## Minimum optical phonon frequency and band gap of crystals of four elements

Quantum ESPRESSO 7.5 calculations with PBEsol supplied the minimum optical phonon frequency and band gap of the 6 crystals of four elements tabulated below.

```
crystal     structure  min. optical phonon at Γ (cm⁻¹)  band gap (eV)
ZrTiGe2O6        I4mm                           −186.3           1.51
YBi2IO4        P4/mmm                             58.4           1.40
SrLaGaO4         I4mm                             92.8           3.27
YSc2InN4         C2/m                            115.5           0.88
AlInSbP          Pmm2                             62.5           0.26
Si4Ge2SnC3       P3m1                             52.6           0.00
```

In this set, the minimum optical phonon frequency does not follow the band gap in any recognizable way. A negative value in the phonon table marks an imaginary frequency. The presence of one means this form of the structure is not stable.